The table below lists the maximum atomic spin moment and density of states near the Fermi level of 6 point defects in crystals that contain chromium, all calculated with PBE in GPAW.

| crystal | crystal structure | defect | max. spin moment of an atom (μB) | DOS within 0.4 eV of the Fermi level (states/eV per atom) |
|---|---|---|---|---|
| CrSb2 | I4/mcm | Ge-doped, cell of 24 atoms | 2.04 | 0.7 |
| Cr2Se3 | R-3 | 25% Sn | 2.82 | 0.3 |
| TiCrO4 | Cmmm | Mn-doped, cell of 24 atoms | 2.71 | 0.3 |
| TiCrB | P-62m | 11.1% Cl | 1.10 | 0.7 |
| CrTeC | Pmn2_1 | 12.5% N | 2.46 | 0.4 |
| NaCrN2 | I-42d | Na vacancy, cell of 31 atoms | 0.74 | 0.4 |

- Cr2Se3 with 25% Sn has the largest maximum atomic spin moment here, 2.82 μB, while the Na vacancy in NaCrN2 has the smallest maximum atomic spin moment, 0.74 μB.
- The maximum atomic spin moment and the density of states near the Fermi level mostly move in opposite directions here.
- Ge-doped CrSb2 and the Na vacancy in NaCrN2 go against this. Although Ge-doped CrSb2 has the larger maximum atomic spin moment of the two, 2.04 μB against 0.74 μB, its density of states near the Fermi level is higher, 0.7 states/eV per atom against 0.4 states/eV per atom.